Formation energy and density of crystals that contain arsenic

This table gives formation energy and density for 12 crystals that contain arsenic. The values are not measured. They were calculated with LDA, using CP2K. The mean atomic mass in the table is not a result of the calculations. It follows directly from the chemical formula.

```
crystal            formation energy (eV/atom)  density (g/cm³)  mean atomic mass (u)
AlGa4In3As8 (Pm)                      −0.2882             5.37                    78
CdAs2 (I4_122)                        −0.0299             6.03                    87
Al4Sb3As (P-43m)                      −0.2501             4.25                    69
Ca3AsF3 (Pm-3m)                       −2.6877             2.88                    36
Al3GaSb2As2 (Pm)                      −0.2880             4.49                    68
InBSbAs (R3m)                          0.1505             6.56                    81
Al2Ga3As3P2 (R3m)                     −0.4436             4.29                    55
In5SbAs4 (R3m)                        −0.1754             5.74                   100
AlB2As3 (P-6m2)                        0.2760             4.40                    46
AlGaIn3AsP4 (Cm)                      −0.3180             4.58                    64
B8Sb3As4N (P3m1)                       0.3041             5.69                    48
Al2AsP (I-42d)                        −0.5662             3.14                    40
```

The mean atomic mass and the density tend to rise together: a higher mean atomic mass usually goes with a higher density. Al4Sb3As and B8Sb3As4N do not follow this tendency. Al4Sb3As has the higher mean atomic mass (69 u against 48 u), but its density is lower (4.25 g/cm³ against 5.69 g/cm³). The volume per atom explains the result. For Al4Sb3As it is 26.8 Å³, and for B8Sb3As4N it is 14.0 Å³. Because density equals mean atomic mass over volume per atom, the larger volume makes Al4Sb3As the less dense crystal, although its atoms are heavier. Likewise, In5SbAs4 does not follow the tendency when set against InBSbAs. With 100 u, In5SbAs4 has the higher mean atomic mass, while InBSbAs has 81 u. The density of In5SbAs4, however, is lower: 5.74 g/cm³, where InBSbAs has 6.56 g/cm³. Why is In5SbAs4 less dense than InBSbAs? Its atoms take up more room, with a volume per atom of 28.8 Å³ compared with 20.4 Å³. Since density is the mean atomic mass divided by the volume per atom, this outweighs the heavier atoms of In5SbAs4. The 4 crystals that contain indium have a mean density of 5.56 g/cm³. The mean for the other crystals is 4.40 g/cm³.